# Computed values: lattice parameter a, elastic constant C11, transverse speed of sound and longitudinal speed of sound of crystals with the cubic perovskite structure

The table covers 15 crystals with the cubic perovskite structure. Its columns give the lattice parameter a, elastic constant C11, transverse speed of sound and longitudinal speed of sound, computed with PBEsol in VASP.

| crystal | a (Å) | C11 (GPa) | transverse speed of sound (km/s) | longitudinal speed of sound (km/s) |
|---|---|---|---|---|
| SrVO3 | 3.8161 | 356 | 4.624 | 8.0 |
| LiMgF3 | 3.8623 | 168 | 4.102 | 7.3 |
| TiSnO3 | 3.9016 | 320 | 3.932 | 7.2 |
| KMgH3 | 3.9750 | 73 | 4.384 | 6.8 |
| KNbO3 | 3.9861 | 418 | 5.051 | 8.6 |
| SrTaO3 | 4.0228 | 416 | 3.260 | 6.2 |
| KCoF3 | 4.0276 | 130 | 2.847 | 5.7 |
| KBiO3 | 4.2183 | 245 | 3.295 | 5.4 |
| PbBiO3 | 4.3137 | 231 | 2.251 | 4.5 |
| CsBiO3 | 4.3358 | 193 | 2.871 | 4.7 |
| KCaF3 | 4.4123 | 121 | 3.187 | 5.8 |
| CsCdF3 | 4.4710 | 113 | 2.173 | 4.2 |
| BaLiCl3 | 4.7900 | 74 | 2.494 | 4.3 |
| RbGeI3 | 5.8072 | 50 | 1.629 | 2.9 |
| CsSrBr3 | 5.9030 | 46 | 1.530 | 2.9 |

On the whole, a crystal with a higher longitudinal speed of sound has a smaller lattice parameter a. This is a tendency, not a law. KNbO3 and LiMgF3 break the pattern. With 8.6 km/s against 7.3 km/s, KNbO3 has the higher longitudinal speed of sound. Its lattice parameter a of 3.9861 Å is larger than the 3.8623 Å of LiMgF3. The largest lattice parameter a belongs to CsSrBr3, with 5.9030 Å. The smallest lattice parameter a belongs to SrVO3, with 3.8161 Å.